Here we give the electron affinity and minimum direct gap for 11 films with (11-20) faces. These are calculated values, obtained with PBE+D3(BJ) in VASP 6.6.1. The structures were not relaxed with the method used for these calculations. They come from an earlier relaxation with r2SCAN.

\begin{tabular}{lrrrr}
\hline
crystal & crystal structure & film & electron affinity (eV) & minimum direct gap (eV) \\
\hline
KSrCO3F(11-20) & P-6m2 & 13.1 Å & 1.8 & 3.6 \\
AlGaInAs3(11-20) & P3m1 & 4.1 Å & 3.6 & 1.8 \\
Al4Sb3As(11-20) & R3m & 4.3 Å & 3.7 & 1.7 \\
GaAs(11-20) & wurtzite & 10.2 Å & 3.8 & 1.3 \\
InN(11-20) & wurtzite & 3.6 Å & 4.3 & 1.3 \\
Al4GaSb5(11-20) & R3m & 8.7 Å & 4.0 & 1.2 \\
Ga2BAs3(11-20) & P3m1 & 7.7 Å & 4.2 & 1.0 \\
GaInAs2(11-20) & R3m & 8.3 Å & 3.9 & 1.0 \\
Hg3TeS2(11-20) & P3m1 & 8.8 Å & 4.5 & 0.8 \\
AlInSbP(11-20) & R3m & 6.5 Å & 4.6 & 0.6 \\
Al5SbAs3P(11-20) & R3m & 6.1 Å & 5.0 & 0.2 \\
\hline
\end{tabular}

Crystals with a larger electron affinity tend to have a smaller minimum direct gap, though not without exceptions. The rule does not hold for every pair. Although InN(11-20) has the larger electron affinity (4.3 eV, compared with 3.9 eV for GaInAs2(11-20)), its minimum direct gap of 1.3 eV is larger than the 1.0 eV of GaInAs2(11-20). Of all the crystals in the table, Al5SbAs3P(11-20) has the largest electron affinity (5.0 eV) and KSrCO3F(11-20) has the smallest electron affinity (1.8 eV).